# Crystals of the NiAs type: calculated lattice parameter c and Fermi velocity

The table below collects the calculated lattice parameter c and Fermi velocity of 8 crystals of the NiAs type, obtained with r2SCAN in VASP.

```json
[
  {"crystal": "MoC", "c (Å)": 5.6949, "mean Fermi velocity (×10⁵ m/s)": 3.8},
  {"crystal": "CoPd", "c (Å)": 8.5194, "mean Fermi velocity (×10⁵ m/s)": 3.5},
  {"crystal": "IrSn", "c (Å)": 5.6387, "mean Fermi velocity (×10⁵ m/s)": 7.9},
  {"crystal": "CoNi", "c (Å)": 8.1204, "mean Fermi velocity (×10⁵ m/s)": 3.5},
  {"crystal": "AuHg", "c (Å)": 5.4525, "mean Fermi velocity (×10⁵ m/s)": 12.1},
  {"crystal": "MnP", "c (Å)": 5.3988, "mean Fermi velocity (×10⁵ m/s)": 4.4},
  {"crystal": "FeGe", "c (Å)": 6.7283, "mean Fermi velocity (×10⁵ m/s)": 4.5},
  {"crystal": "ZrC", "c (Å)": 5.3182, "mean Fermi velocity (×10⁵ m/s)": 6.7}
]
```

- Although AuHg and MnP are almost alike in lattice parameter c, at 5.4525 Å and 5.3988 Å, their Fermi velocities of 12.1 ×10⁵ m/s and 4.4 ×10⁵ m/s are clearly apart.
- As a rule, the Fermi velocity tends to be lower where the lattice parameter c is larger.
- For IrSn, the lattice parameter c of 5.6387 Å exceeds the 5.3988 Å of MnP, yet its Fermi velocity is higher, 7.9 ×10⁵ m/s against 4.4 ×10⁵ m/s, contrary to the trend.